Using the unnamed code and HSE06+SOC, we calculated the band gaps for 9 crystals of two elements, and the table shows the results. The mean atomic mass is not a calculated result. It follows directly from each crystal's formula.

```
crystal,band gap (eV),mean atomic mass (u)
Ga2O3 (corundum),4.65,37.5
SrF2 (fluorite),8.99,41.9
LaN (rock salt),0.65,76.5
Sb2Te3 (tetradymite),0.18,125.3
ZnTe (zinc blende),1.99,96.5
Li2Se (antifluorite),3.68,31.0
InSe (P6_3/mmc),1.25,96.9
Na2Te (antifluorite),2.60,57.9
YSb (rock salt),0.00,105.3
```

Here band gap and mean atomic mass pull in opposite directions. Where the band gap is larger, the mean atomic mass is usually lower. SrF2 and Li2Se go against this trend. SrF2 has the larger band gap (8.99 eV against 3.68 eV), yet its mean atomic mass is higher, at 41.9 u against 31.0 u. No crystal in the table exceeds the band gap of SrF2, at 8.99 eV, and none falls below that of YSb, at 0.00 eV.